For 13 crystals that contain niobium, we calculated the minimum direct gaps with LDA (VWN), using FLEUR. The results are collected in the table below. Before these calculations, the structures had been relaxed with PBEsol. The mean atomic mass is not a result of the calculations. It follows directly from the formula.

| crystal | structure | mean atomic mass (u) | minimum direct gap (eV) |
|---|---|---|---|
| NaNbO3 | Amm2 | 32.78 | 2.9 |
| NaNbO3 | R3m | 32.78 | 3.2 |
| LiNbO2 | P6_3/mmc | 32.96 | 1.6 |
| ScNbO4 | P-4m2 | 33.64 | 2.2 |
| KNbO3 | R3m | 36.00 | 3.0 |
| YNbO4 | P-4m2 | 40.97 | 2.1 |
| Li2NbBiO6 | R-3 | 41.18 | 1.7 |
| LaNbO4 | P-4m2 | 49.30 | 2.0 |
| Ba2ScNbO6 | Pmm2 | 50.85 | 1.3 |
| NbCu3S4 | P-43m | 51.47 | 2.1 |
| LuNbO4 | P-4m2 | 55.31 | 2.0 |
| TaNbN2 | Imm2 | 75.47 | 0.6 |
| NbCoSn | half-Heusler | 90.18 | 1.3 |

As a rule, the minimum direct gap tends to be smaller where the mean atomic mass is higher. Compare NbCu3S4 and LiNbO2: NbCu3S4 has a higher mean atomic mass, 51.47 u against 32.96 u, and still its minimum direct gap of 2.1 eV is larger than the 1.6 eV of LiNbO2.